Films with (110) faces: ionisation energy, surface energy and electron affinity

This section collects ionisation energy, surface energy and electron affinity for 8 films with (110) faces. The values are results of PBE calculations carried out with PySCF.

```
crystal       crystal structure    film  ionisation energy (eV)  surface energy (J/m²)  electron affinity (eV)
CsAu(110)             CsCl type   9.3 Å                    3.85                   0.14                     2.5
PbSe(110)             rock salt   8.8 Å                    4.71                   0.27                     3.6
PbS(110)              rock salt   4.3 Å                    4.73                   0.20                     3.0
HgTe(110)           zinc blende  11.7 Å                    4.90                   0.11                     4.3
HfSiTe4(110)             Cmc2_1   3.8 Å                    4.99                   0.31                     3.6
AlAs(110)           zinc blende  18.2 Å                    5.38                   0.73                     4.4
BP(110)             zinc blende  20.9 Å                    5.53                   2.00                     5.1
GaN(110)            zinc blende   4.8 Å                    5.56                   1.78                     4.4
```

At the upper end of the surface energy column stands BP(110) with 2.00 J/m². At the lower end stands HgTe(110) with 0.11 J/m². When the crystals are compared pairwise, the one with the higher ionisation energy mostly has the higher surface energy too. An exception is found in HgTe(110) and PbSe(110). The ionisation energy is 4.90 eV for HgTe(110) and 4.71 eV for PbSe(110), so HgTe(110) has the higher ionisation energy, while its surface energy, 0.11 J/m², is lower than that of PbSe(110), 0.27 J/m².